We calculated the density and mean nearest-neighbour distance of 11 crystals of space group Cm that contain carbon using PET-MAD-S 1.6 as implemented in UPET 0.3.1. The table below collects the values.

| crystal | density (g/cm³) | mean nearest-neighbour distance (Å) |
|---|---|---|
| Ta3Nb3C2N4 | 11.5 | 2.1959 |
| Ge5C3 | 5.7 | 1.9133 |
| Zr3W3C5 | 10.6 | 2.1129 |
| TiNb5C3N3 | 7.5 | 2.1710 |
| SnC7 | 4.1 | 1.5285 |
| SiGe2C | 4.8 | 2.0735 |
| CuCNO | 3.3 | 1.3698 |
| SiGe8SnC2 | 5.4 | 2.2005 |
| Si3GeC6 | 3.9 | 1.7175 |
| ZrHfCN | 10.0 | 2.2931 |
| Si3Ge4C | 4.3 | 2.1786 |

The mean nearest-neighbour distance ranged from 1.3698 Å for CuCNO to 2.2931 Å for ZrHfCN. Crystals with a larger mean nearest-neighbour distance mostly had a higher density as well. Not every pair followed this tendency. SiGe8SnC2 had the larger mean nearest-neighbour distance (2.2005 Å against 2.1129 Å for Zr3W3C5), yet its density was lower: 5.4 g/cm³ against 10.6 g/cm³.